**Point defects in crystals that contain indium: calculated change in volume per atom, distance to the site's neighbours and density of states near the Fermi level**

The change in volume per atom, distance to the site's neighbours and density of states near the Fermi level of 13 point defects in crystals that contain indium have been calculated with r2SCAN, using GPAW. The results are collected in the following table.

| crystal | crystal structure | defect | change in volume (%) | mean distance to neighbours (Å) | DOS within 0.4 eV of the Fermi level (states/eV per atom) |
|---|---|---|---|---|---|
| Al2InPN2 | P3m1 | Ge-doped, cell of 24 atoms | 5.300 | 2.32 | 0.2 |
| InAgSe2 | P3m1 | Te-doped, cell of 36 atoms | 1.087 | 2.70 | 0.2 |
| Ga4In2Au3 | P-3m1 | 25% Zn | -1.469 | 2.88 | 0.3 |
| AlInCu | Ima2 | 25% Zn | -0.214 | 2.77 | 0.3 |
| GaInTe2 | R-3m | 12.5% As | -3.326 | 2.83 | 0.3 |
| InAu2Bi | P-6m2 | 25% Ag | -1.177 | 2.91 | 0.3 |
| LuInAu2 | Heusler | 25% Al | -1.733 | 2.86 | 0.3 |
| In4CuAg | I422 | 25% Mg | 0.890 | 2.90 | 0.4 |
| YIn3N4 | Pm-3m | 25% C | 2.135 | 2.38 | 0.4 |
| In2Ag | I4/mcm | 25% Cd | -1.527 | 3.35 | 0.4 |
| TaInSe2 | P-6m2 | 25% Ga | -0.687 | 3.30 | 0.4 |
| GaIn2Te3 | P-3m1 | 12.5% Sn | 0.757 | 3.11 | 0.4 |
| InTl | R-3m | 25% Cd | -3.494 | 3.36 | 0.4 |

- Of all entries, InTl with 25% Cd has the largest distance to the site's neighbours, at 3.36 Å, while Ge-doped Al2InPN2 has the smallest, at 2.32 Å.
- A tendency is seen for the density of states near the Fermi level to rise with the distance to the site's neighbours: a larger distance to the site's neighbours mostly goes with a higher density of states near the Fermi level.
- Against the trend, a larger distance to the site's neighbours is found for InAu2Bi with 25% Ag than for YIn3N4 with 25% C (2.91 Å and 2.38 Å), whereas the density of states near the Fermi level of InAu2Bi with 25% Ag is lower: 0.3 states/eV per atom, compared with 0.4 states/eV per atom.